Using UPET 0.3.1 and PET-OMat-S, the surface energy and mean nearest-neighbour distance were calculated for 7 films with (010) faces. The results are tabulated below.

\begin{tabular}{lrrrr}
\hline
crystal & crystal structure & film & surface energy (J/m²) & mean nearest-neighbour distance (Å) \\
\hline
Ta4VC5(010) & Immm & 4.4 Å & 1.4 & 2.1373 \\
W5Mo(010) & Cmmm & 6.8 Å & 3.1 & 2.6864 \\
TiMoSi2(010) & P-6m2 & 7.3 Å & 1.9 & 2.5011 \\
Pt2SiGe(010) & P2\_1/m & 3.7 Å & 0.8 & 2.4469 \\
IrGeP(010) & Pmn2\_1 & 10.8 Å & 1.8 & 2.3481 \\
Ga4SbAsP2(010) & Cm & 10.0 Å & 0.5 & 2.4220 \\
Mo2AsP(010) & Pmc2\_1 & 19.2 Å & 2.1 & 2.4535 \\
\hline
\end{tabular}

The surface energies and mean nearest-neighbour distances broadly follow each other: where the surface energy is higher, the mean nearest-neighbour distance is mostly larger too. A case that does not fit is the comparison of Ta4VC5(010) (surface energy 1.4 J/m², mean nearest-neighbour distance 2.1373 Å) with Ga4SbAsP2(010) (surface energy 0.5 J/m², mean nearest-neighbour distance 2.4220 Å), where the higher surface energy is accompanied by a smaller mean nearest-neighbour distance. The highest surface energy in the table belongs to W5Mo(010) (3.1 J/m²), and the lowest to Ga4SbAsP2(010) (0.5 J/m²).